## Crystals of space group P-31m that contain oxygen compared by elastic constant C13, lattice parameter a and elastic constant C33

For this exercise we calculated the elastic constant C13, lattice parameter a and elastic constant C33 of 10 crystals of space group P-31m that contain oxygen with PBEsol, using Quantum ESPRESSO, and collected the results in the table.

| crystal | C13 (GPa) | a (Å) | C33 (GPa) |
|---|---|---|---|
| BaSb2O6 | 50 | 5.35 | 104 |
| PbSb2O6 | 59 | 5.34 | 101 |
| SnSb2O6 | 60 | 5.34 | 98 |
| SrSb2O6 | 52 | 5.31 | 101 |
| Nb2PbO6 | 58 | 5.31 | 98 |
| CaSb2O6 | 55 | 5.28 | 107 |
| CaTa2O6 | 60 | 5.26 | 107 |
| HgAs2O6 | 77 | 4.93 | 152 |
| PbAs2O6 | 66 | 4.91 | 144 |
| CdP2O6 | 83 | 4.54 | 219 |

The lattice parameter a is largest for BaSb2O6, at 5.35 Å, and smallest for CdP2O6, at 4.54 Å. Compare the elastic constant C33 with the lattice parameter a: where the first is higher, the second is usually smaller. Compare BaSb2O6 with Nb2PbO6. Although BaSb2O6 has the higher elastic constant C33 of the two (104 GPa against 98 GPa), its lattice parameter a of 5.35 Å is larger than the 5.31 Å of Nb2PbO6. The series CaSb2O6 5.28 Å, SrSb2O6 5.31 Å, BaSb2O6 5.35 Å changes only one element, taken from successive rows of the same group, and the lattice parameter a grows every time. Split the table into the 5 crystals that contain antimony and the rest. The mean lattice parameter a is 5.32 Å in the first group and 4.99 Å in the second.